## C/a ratio and band gap of crystals of space group P-3m1

The table below gives the c/a ratio and band gap of 9 crystals of space group P-3m1, calculated with PBE+D3(BJ) in the unnamed code. The mean atomic mass listed here requires no calculation beyond averaging the atomic masses in the formula.

```
crystal,c/a,mean atomic mass (u),band gap (eV)
W2C,1.53,126.6,0.0
PtTe2,1.26,150.1,0.0
Ta2N,1.58,125.3,0.0
BiTe,5.41,168.3,0.1
GeSb4Te7,5.50,121.1,0.1
Rb2O,1.39,62.3,0.6
Na2S,0.96,26.0,1.3
CdI2,4.83,122.1,2.2
Li2O,1.13,10.0,2.6
```

GeSb4Te7 and CdI2 are practically level in mean atomic mass, with 121.1 u and 122.1 u, yet their band gap differs clearly, being 0.1 eV for the former and 2.2 eV for the latter. Crystals with a higher mean atomic mass tend, on the whole, to have a smaller band gap. BiTe and Ta2N illustrate an exception: the mean atomic mass of BiTe (168.3 u) is higher than that of Ta2N (125.3 u), but the band gap of BiTe (0.1 eV) is larger than that of Ta2N (0.0 eV). In the same way, although the mean atomic mass of CdI2 (122.1 u) is higher than that of Rb2O (62.3 u), the band gap of CdI2 (2.2 eV) is larger than that of Rb2O (0.6 eV). The 3 crystals that contain tellurium have a mean band gap of 0.1 eV, against 1.1 eV for the rest.